Films that contain tungsten: mean nearest-neighbour distance, surface energy and work function

The mean nearest-neighbour distance, surface energy and work function of 16 films that contain tungsten are given in the table below. None of these values is measured: each was calculated with PBE in Quantum ESPRESSO.

```
crystal,crystal structure,film,mean nearest-neighbour distance (Å),surface energy (J/m²),work function (eV)
TiVWN3(010),Amm2,8.5 Å,2.056,2.8,4.13
RuWO4(100),Cmmm,6.8 Å,1.899,1.1,5.64
TiWN(11-20),P3m1,4.5 Å,1.997,2.6,3.37
GaW4S8(001),F-43m,14.7 Å,2.339,0.4,4.64
WMo(010),Cmmm,6.7 Å,2.689,3.1,4.77
TiTa2W3(100),P2/m,8.4 Å,2.648,3.1,3.87
WSi2(101),I4/mmm,6.0 Å,2.554,2.2,4.99
WMo3N2(100),Imm2,4.2 Å,2.098,2.0,3.86
W6Mo(11-20),R-3,17.9 Å,2.678,3.6,4.44
TaWN2(11-20),P3m1,7.7 Å,1.990,1.2,3.67
Ta2WMo3(010),Amm2,6.9 Å,2.730,2.8,4.75
WSn2(0001),P6_222,7.5 Å,2.827,0.9,4.28
W2MoN3(10-10),P-62m,12.9 Å,2.149,1.9,4.56
WPb2(11-20),P6_222,10.2 Å,2.770,-0.4,3.83
TaWSi4(100),Cmmm,6.9 Å,2.581,2.2,4.25
NbW2(010),Fmmm,11.4 Å,2.740,2.9,4.64
```

The mean nearest-neighbour distance and the work function do not appear to be related in any obvious way here. The mean nearest-neighbour distance is largest for WSn2(0001), at 2.827 Å, and smallest for RuWO4(100), at 1.899 Å.